Crystals that contain potassium, calculated effective electron mass and band gap

The table below lists the effective electron mass and band gap of 9 crystals that contain potassium, calculated with PBE in CP2K. Before these calculations, all structures were relaxed with r2SCAN. No calculation was needed for the mean atomic mass, which followed from the formula.

```
crystal              electron mass (mₑ)  mean atomic mass (u)  band gap (eV)
K3SbSe4 (R3c)                       0.7                  69.4            1.4
K3NbSe4 (R3c)                       1.0                  65.8            1.7
KLaSn2O6 (P4/mmm)                   0.2                  51.1            1.3
K4ZnAsP (R3m)                       0.3                  46.8            0.9
KSbO3 (R-3)                         0.4                  41.8            2.9
K3NaTe2O6 (P-3)                     1.2                  41.0            3.5
K3Ta2NbB2O12 (Amm2)                 0.6                  39.3            2.4
KScZr2O6 (Pmm2)                     2.7                  36.2            3.0
K3TaNb2B2O12 (Amm2)                 0.6                  34.9            2.2
```

Crystals with a larger effective electron mass generally had a larger band gap as well. The trend did not hold for K3SbSe4 compared with KSbO3. Although K3SbSe4 had the larger effective electron mass (0.7 mₑ versus 0.4 mₑ), its band gap (1.4 eV) was smaller than that of KSbO3 (2.9 eV). Averaged over the 6 crystals that contain oxygen, the band gap was 2.5 eV. For the rest it was 1.3 eV. Of all entries, K3NaTe2O6 had the largest band gap (3.5 eV) and K4ZnAsP the smallest (0.9 eV). These calculations did not establish whether every crystal listed could be made. Some of them existed only on paper.